**Band gap and bulk modulus of crystals that contain sulfur**

Calculated values only: band gap and bulk modulus of 11 crystals that contain sulfur, obtained with the unnamed code at the PBEsol level.

```
crystal           structure  band gap (eV)  bulk modulus (GPa)
CuAg2SeC3S2N3            Cm           1.89                  38
TaCu3SeS3               R3m           1.77                  44
Mg2Cd2Te3S               Cm           1.10                  42
LiCuS          half-Heusler           0.95                  77
CaCuS2               P4/mmm           0.00                  69
Hg4Te3S                Pmm2           0.00                  45
Hg6SeS5               P-4m2           0.00                  59
Hg6Te3SeS2             P31m           0.00                  47
SnTeS                 F-43m           0.00                  35
CdPb3S4               Pm-3m           0.00                  63
WSnS4                  Imma           0.00                  33
```

Within this set, the bulk modulus cannot be read off from the band gap. Band gaps calculated with PBEsol are usually smaller than measured ones.